A computational survey of density of states near the Fermi level, degree of spin polarisation near the Fermi level and maximum atomic spin moment in crystals with the cubic perovskite structure

Using PBE within FLEUR MaX-R8.1, we calculated the density of states near the Fermi level, degree of spin polarisation near the Fermi level and maximum atomic spin moment of 14 crystals with the cubic perovskite structure. The results are collected in the table. The crystal structures were relaxed beforehand with PBEsol. The mean atomic mass is fixed by the chemical formula and therefore does not depend on the calculations.

| crystal | DOS within 0.2 eV of the Fermi level (states/eV per atom) | degree of spin polarisation (%) | max. spin moment of an atom (μB) | mean atomic mass (u) |
|---|---|---|---|---|
| NdIrO3 | 3.47 | 90 | 3.3 | 77 |
| RuBiO3 | 0.71 | 44 | 0.6 | 72 |
| RuPbO3 | 0.54 | 8 | 0.9 | 71 |
| BiFeO3 | 0.53 | 62 | 2.4 | 63 |
| FePbO3 | 0.29 | 11 | 2.7 | 62 |
| NdNiO3 | 1.62 | 88 | 3.0 | 50 |
| LaFeO3 | 0.49 | 64 | 2.4 | 49 |
| CsTiF3 | 0.70 | 100 | 1.5 | 48 |
| BaCrO3 | 0.67 | 99 | 1.8 | 47 |
| NdAlO3 | 1.35 | 100 | 3.0 | 44 |
| InFeO3 | 0.45 | 52 | 2.4 | 44 |
| SrFeO3 | 0.23 | 29 | 2.7 | 38 |
| KCoF3 | 0.92 | 100 | 2.7 | 31 |
| KFeF3 | 0.78 | 100 | 3.6 | 30 |

The highest density of states near the Fermi level in the table, 3.47 states/eV per atom, belongs to NdIrO3, and the lowest, 0.23 states/eV per atom, to SrFeO3. In general, the degree of spin polarisation near the Fermi level is higher where the density of states near the Fermi level is higher, although the relation is not strict. A counterexample is given by NdNiO3 and CsTiF3. With a density of states near the Fermi level of 1.62 states/eV per atom, NdNiO3 exceeds CsTiF3 (0.70 states/eV per atom) in this respect, but its degree of spin polarisation near the Fermi level, 88 %, is lower than the 100 % found for CsTiF3. A comparable exception arises for NdIrO3 and KFeF3. The higher density of states near the Fermi level belongs to NdIrO3 (3.47 states/eV per atom, compared with 0.78 states/eV per atom for KFeF3), but the degree of spin polarisation near the Fermi level of NdIrO3, 90 %, is lower than that of KFeF3, 100 %.